# Crystals that contain aluminium: calculated minimum direct gaps

This table holds calculated values, not measured ones: the minimum direct gaps of 10 crystals that contain aluminium, obtained with WC in PySCF. The geometries were fixed in advance by a relaxation with r2SCAN, and these calculations used them as they were. The mean atomic mass is given by the formula and does not depend on the calculations.

| crystal | structure | mean atomic mass (u) | minimum direct gap (eV) |
|---|---|---|---|
| Al2SbP | R3m | 52 | 0.33 |
| Al3SbAs2 | P3m1 | 59 | 0.34 |
| GaAlSb2 | P3m1 | 85 | 0.34 |
| Al2SbAs | R3m | 63 | 0.40 |
| Al2BAsP2 | P3m1 | 34 | 0.61 |
| Al2InAs3 | P3m1 | 66 | 0.77 |
| AlInAsP | Cm | 62 | 1.00 |
| AlInAsP | R3m | 62 | 1.11 |
| Al3InAs4 | P-43m | 62 | 1.33 |
| Al2GaAsP2 | P3m1 | 43 | 1.50 |

The minimum direct gap ranges from 0.33 eV for Al2SbP to 1.50 eV for Al2GaAsP2. As far as this table goes, the mean atomic mass does not follow the minimum direct gap in any recognisable way. Of the crystals in the table, 4 contain antimony. Their mean minimum direct gap is 0.35 eV, while the others average 1.05 eV.